# Films with (11-20) faces that contain oxygen: electron affinity, ionisation energy and minimum direct gap

This table gives calculated values of the electron affinity, ionisation energy and minimum direct gap for 9 films with (11-20) faces that contain oxygen. All calculations were carried out with LDA in GPAW. Each crystal structure was first relaxed with PBEsol, and the calculations were then performed on the relaxed structures.

| crystal | crystal structure | film | electron affinity (eV) | ionisation energy (eV) | minimum direct gap (eV) |
|---|---|---|---|---|---|
| CdO(11-20) | wurtzite | 5.5 Å | 5.335 | 6.172 | 0.9 |
| Li2NbBiO6(11-20) | R-3 | 7.8 Å | 6.398 | 7.277 | 0.9 |
| LiInO2(11-20) | R-3m | 9.5 Å | 4.276 | 5.810 | 1.6 |
| TaAgO3(11-20) | R-3c | 8.2 Å | 4.533 | 6.167 | 1.7 |
| MgZnO2(11-20) | P3m1 | 6.5 Å | 4.013 | 6.213 | 2.2 |
| LiNbO3(11-20) | R3c | 10.3 Å | 4.199 | 7.276 | 3.1 |
| MgO(11-20) | wurtzite | 9.9 Å | 2.893 | 6.016 | 3.1 |
| MgBeO2(11-20) | P3m1 | 10.5 Å | 2.126 | 5.568 | 3.5 |
| Al2O3(11-20) | R-3 | 9.6 Å | 4.064 | 7.688 | 3.6 |

MgZnO2(11-20) and Al2O3(11-20) have nearly the same electron affinity (4.013 eV and 4.064 eV), but clearly different values of minimum direct gap: 2.2 eV and 3.6 eV. As the electron affinity becomes larger, the minimum direct gap mostly becomes smaller, with some exceptions.

Al2O3(11-20) and MgO(11-20) go against this tendency. The electron affinity is larger for Al2O3(11-20) (4.064 eV) than for MgO(11-20) (2.893 eV), whereas the minimum direct gap of Al2O3(11-20), 3.6 eV, is larger than that of MgO(11-20), 3.1 eV. The 3 crystals that contain magnesium have a mean minimum direct gap of 2.9 eV, compared with 2.0 eV for the others.